Calculated data: densities of states near the Fermi level of 15 crystals of the NiAs type. Method: PBEsol. Program: FLEUR. Structures were relaxed with r2SCAN before these calculations. Mean atomic mass does not depend on the calculations. The formula fixes it.

```
crystal  mean atomic mass (u)  DOS within 0.2 eV of the Fermi level (states/eV per atom)
TiAs                     61.4                                                      0.803
AlAs                     51.0                                                      0.191
FeTe                     91.7                                                      1.127
NiSb                     90.2                                                      0.516
CdSe                     95.7                                                      0.029
ZrTe                    109.4                                                      0.414
HfTe                    153.0                                                      0.340
GaP                      50.3                                                      0.372
NiBi                    133.8                                                      0.652
HfN                      96.2                                                      0.264
ZrN                      52.6                                                      0.275
MoP                      63.5                                                      0.436
LaP                      84.9                                                      0.100
NbS                      62.5                                                      0.675
NbSe                     85.9                                                      0.756
```

For density of states near the Fermi level, the top value is 1.127 states/eV per atom, for FeTe. The bottom value is 0.029 states/eV per atom, for CdSe. There is no clear link between mean atomic mass and density of states near the Fermi level here. The mean atomic mass is almost equal for LaP (84.9 u) and NbSe (85.9 u). The density of states near the Fermi level is not: 0.100 states/eV per atom against 0.756 states/eV per atom.